### Results for films that contain zirconium: electron affinity, minimum direct gap, mean nearest-neighbour distance and ionisation energy

The table lists electron affinity, minimum direct gap, mean nearest-neighbour distance and ionisation energy for 11 films that contain zirconium. We compute all values with PBEsol in VASP.

| crystal | crystal structure | film | electron affinity (eV) | minimum direct gap (eV) | mean nearest-neighbour distance (Å) | ionisation energy (eV) |
|---|---|---|---|---|---|---|
| ZrHf2O6(010) | – | 8 Å, Zr at the surface | 1.51 | 2.1 | 2.01 | 3.57 |
| ZrO2(010) | P2_1/c | 10.4 Å | 1.51 | 2.1 | 2.04 | 3.60 |
| BaZrS3(11-20) | P3m1 | 6.7 Å | 3.58 | 1.9 | 2.53 | 5.40 |
| ZrTiPb2O6(010) | Amm2 | 12.0 Å | 3.13 | 2.4 | 2.03 | 5.49 |
| ZrHfO4(100) | Pmmn | 7.1 Å | 2.35 | 3.6 | 2.01 | 5.85 |
| Sr2ZrHfO6(100) | I4/m | 8.6 Å | 2.22 | 3.7 | 2.11 | 5.91 |
| ZrTiS4(010) | P2_1/m | 3.7 Å | 4.98 | 1.4 | 2.31 | 6.35 |
| CaSc2ZrO6(010) | P2_1/c | 10.3 Å | 3.44 | 3.1 | 2.02 | 6.49 |
| ZrTiO4(010) | P2_1/m | 5.8 Å | 3.50 | 4.0 | 1.86 | 7.53 |
| ZrSiO4(110) | – | 9 Å, O at the surface | 3.57 | 4.4 | 1.72 | 7.85 |
| Li2ZrF6(10-10) | P-31m | 17.2 Å | 2.04 | 6.8 | 1.98 | 8.81 |

We see a general tendency for a larger minimum direct gap to go with a smaller mean nearest-neighbour distance. Not every pair follows the pattern. For Sr2ZrHfO6(100) and ZrHf2O6(010), the minimum direct gaps are 3.7 eV and 2.1 eV, so Sr2ZrHfO6(100) has the larger minimum direct gap, yet the mean nearest-neighbour distances are 2.11 Å and 2.01 Å, and the mean nearest-neighbour distance of Sr2ZrHfO6(100) is the larger one. The mean nearest-neighbour distance is largest for BaZrS3(11-20) (2.53 Å) and smallest for ZrSiO4(110) (1.72 Å).